We calculated the lattice parameter a, lattice parameter b and density of 10 crystals of space group P1 that contain oxygen with PBEsol in SIESTA 5.4.2 and list the results below. The mean atomic mass requires no calculation, since the formula alone fixes it.

```
crystal     a (Å)  mean atomic mass (u)   b (Å)  density (g/cm³)
HfW3O8      4.735                  71.5  4.9373            11.38
ZrHf3O8     5.028                  62.9  5.0471             9.45
SiGeSnO6    4.790                  35.0  5.0504             4.25
Zr2HfTiO8   5.115                  44.7  5.0509             6.65
Zr3HfO8     5.053                  48.3  5.0704             7.16
Al5Ga3C2O8  5.235                  27.6  5.2414             3.49
WMo3O12     5.125                  41.5  5.2526             5.29
Si3GeN4O2   4.913                  24.5  5.2904             3.31
SiGe3N4O2   5.052                  33.4  5.4211             4.19
LuScSiGeO7  4.799                  39.3  5.4385             5.28
```

Ordered by mean atomic mass, the crystals fall roughly into the reverse order of lattice parameter b. Compared with Al5Ga3C2O8, LuScSiGeO7 has a higher mean atomic mass (39.3 u against 27.6 u) but a larger lattice parameter b (5.4385 Å against 5.2414 Å), contrary to the trend. Of the crystals listed, 4 contain hafnium. Their lattice parameter b averages 5.0264 Å, that of the others 5.2824 Å.